Computed values of electron affinity, ionisation energy and minimum direct gap for films that contain aluminium

For 12 films that contain aluminium, the electron affinity, ionisation energy and minimum direct gap were calculated with HSE06@PBE, using GPAW 26.7.0. The results are given in the table below. The geometries used here come from a relaxation carried out beforehand with PBE.

\begin{tabular}{lrrrrr}
\hline
crystal & crystal structure & film & electron affinity (eV) & ionisation energy (eV) & minimum direct gap (eV) \\
\hline
AlBN2(11-20) & – & 9 Å, N at the surface & 2.153 & 5.97 & 3.8 \\
AlB2N3(010) & Cm & 5.3 Å & 2.362 & 6.11 & 3.7 \\
GaAlN2(11-20) & P3m1 & 7.9 Å & 3.287 & 6.57 & 3.3 \\
AlBiO3(001) & C2/m & 13.5 Å & 3.352 & 6.16 & 2.9 \\
AlGa2InP4(010) & Cm & 4.0 Å & 3.455 & 6.24 & 2.9 \\
AlAs(110) & zinc blende & 4.1 Å & 3.408 & 6.07 & 2.8 \\
Al3SbAs2(11-20) & P3m1 & 8.3 Å & 3.913 & 5.45 & 1.8 \\
InAlN2(11-20) & P3m1 & 5.0 Å & 4.253 & 5.94 & 1.7 \\
AlGaTlP3(010) & Imm2 & 6.0 Å & 4.573 & 5.55 & 1.6 \\
K2NaAlAs2(010) & Ibam & 15.1 Å & 1.093 & 2.39 & 1.5 \\
AlGa2SbAs2(100) & I-4m2 & 8.4 Å & 3.719 & 5.11 & 1.4 \\
Al2Ga2BiSb2As(11-20) & – & 9 Å, As at the surface & 3.791 & 4.94 & 1.1 \\
\hline
\end{tabular}

On the whole, a higher ionisation energy goes together with a larger minimum direct gap in this table. An exception is found in AlGa2InP4(010) and AlBN2(11-20): although the ionisation energy of AlGa2InP4(010) is higher (6.24 eV against 5.97 eV), its minimum direct gap is smaller than that of AlBN2(11-20) (2.9 eV against 3.8 eV).